# Calculated change in volume per atom and distance to the site's neighbours of point defects in crystals that contain oxygen

Calculations with SevenNet-l3i5, run in SevenNet 0.13.0, supply the change in volume per atom and distance to the site's neighbours of the 10 point defects in crystals that contain oxygen in the table.

| crystal | crystal structure | defect | change in volume (%) | mean distance to neighbours (Å) |
|---|---|---|---|---|
| NaNO3 | R-3c | Ge-doped, cell of 30 atoms | 5.61 | 1.7067 |
| Zr3GeO8 | I-42m | Ta-doped, cell of 24 atoms | -0.96 | 1.9343 |
| TiIrO4 | Pmmm | N-doped, cell of 24 atoms | 0.05 | 1.9550 |
| Zr3TiO8 | I-42m | Hf-doped, cell of 24 atoms | -0.21 | 2.0366 |
| Mg2Zn3O5 | I-4m2 | 10% F | 2.05 | 2.1359 |
| Bi2SeO2 | I4/mmm | Fe-doped, cell of 25 atoms | -2.25 | 2.1555 |
| HfTi2SiO8 | Pm | 6.25% F | 1.98 | 2.1926 |
| SiGeN2O | Cc | Br-doped, cell of 30 atoms | 4.09 | 2.4056 |
| Zr2HfTiO8 | Cmmm | P-doped, cell of 24 atoms | 5.44 | 2.4202 |
| La3SbO3 | C2/m | Ge-doped, cell of 28 atoms | -1.04 | 3.7999 |

We find no clear connection between the change in volume per atom and the distance to the site's neighbours among these crystals. Fe-doped Bi2SeO2 has the smallest change in volume per atom of the set and Ge-doped NaNO3 the largest, with -2.25 % and 5.61 %.